Change in volume per atom, density of states near the Fermi level and distance to the site's neighbours in a set of point defects in crystals that contain ruthenium

The table lists 12 point defects in crystals that contain ruthenium with their change in volume per atom, density of states near the Fermi level and distance to the site's neighbours, calculated with PBEsol in the unnamed plane-wave code.

| crystal | crystal structure | defect | change in volume (%) | DOS within 0.4 eV of the Fermi level (states/eV per atom) | mean distance to neighbours (Å) |
|---|---|---|---|---|---|
| Ru2B3 | P6_3/mmc | 2.38% Ga | 1.47 | 0.209 | 2.06 |
| RuB2 | Pmmn | Ag-doped, cell of 48 atoms | 0.86 | 0.280 | 2.27 |
| Al3Rh2Ru | P4/mmm | Zn-doped, cell of 24 atoms | -0.03 | 0.356 | 2.58 |
| Al6Co3NiRu2 | Pmmm | Ge-doped, cell of 24 atoms | 0.10 | 0.443 | 2.66 |
| Al4NiIr2Ru | R-3m | 25% Fe | -0.52 | 0.523 | 2.56 |
| RuO2 | P4_2/mnm | Zr-doped, cell of 24 atoms | 3.09 | 0.639 | 2.07 |
| Ga4Ru3 | C2/m | Al-doped, −0.5% biaxial strain in the (100) plane, cell of 35 atoms | -0.03 | 0.715 | 2.63 |
| AlRu | CsCl type | Mg-doped, cell of 32 atoms | 0.68 | 0.804 | 2.63 |
| Ta4Ru3W | I4/mmm | Zr-doped, cell of 32 atoms | 0.49 | 0.820 | 2.77 |
| Ru | hcp | Al-doped, cell of 36 atoms | 0.19 | 0.826 | 2.69 |
| NbRu3 | P4/mmm | 4.17% Cu, −1.6% biaxial strain in the (001) plane | -0.35 | 1.013 | 2.70 |
| Co5Ir5Ru2 | P3m1 | 25% Pt | 0.82 | 1.152 | 2.65 |

Crystals with a higher density of states near the Fermi level mostly have a larger distance to the site's neighbours as well. For Zr-doped RuO2 and Zn-doped Al3Rh2Ru, the density of states near the Fermi level is 0.639 states/eV per atom and 0.356 states/eV per atom, and the distance to the site's neighbours is 2.07 Å and 2.58 Å. Here the crystal with the higher density of states near the Fermi level has the smaller distance to the site's neighbours, against the tendency.